The 7 crystals that contain tantalum in the table were treated with PBEsol in GPAW, and their densities of states at the Fermi level are given as calculated. Before these calculations, the geometries were relaxed with PBE. Unlike the other columns, the mean atomic mass comes from the formula, not from the calculations.

| crystal | structure | mean atomic mass (u) | DOS at the Fermi level (states/eV per atom) |
|---|---|---|---|
| TaAl2 | P6_222 | 78.30 | 0.575 |
| TaAs2 | P6_222 | 110.26 | 0.571 |
| Ta2NbSi6 | C222 | 69.26 | 0.361 |
| TaInB4 | Pmmm | 56.50 | 0.253 |
| TaGaB4 | Pmmm | 48.99 | 0.217 |
| TaAlB4 | Pmmm | 41.86 | 0.210 |
| TaZnB4 | Pmmm | 48.26 | 0.182 |

Ordered by mean atomic mass, the crystals fall roughly into the same order of density of states at the Fermi level. The trend does not hold for TaAs2 relative to TaAl2. The mean atomic mass is higher for TaAs2 (110.26 u) than for TaAl2 (78.30 u), while the density of states at the Fermi level is lower for TaAs2 (0.571 states/eV per atom) than for TaAl2 (0.575 states/eV per atom). No crystal in the table exceeds TaAl2 in density of states at the Fermi level, at 0.575 states/eV per atom, and none falls below TaZnB4, at 0.182 states/eV per atom.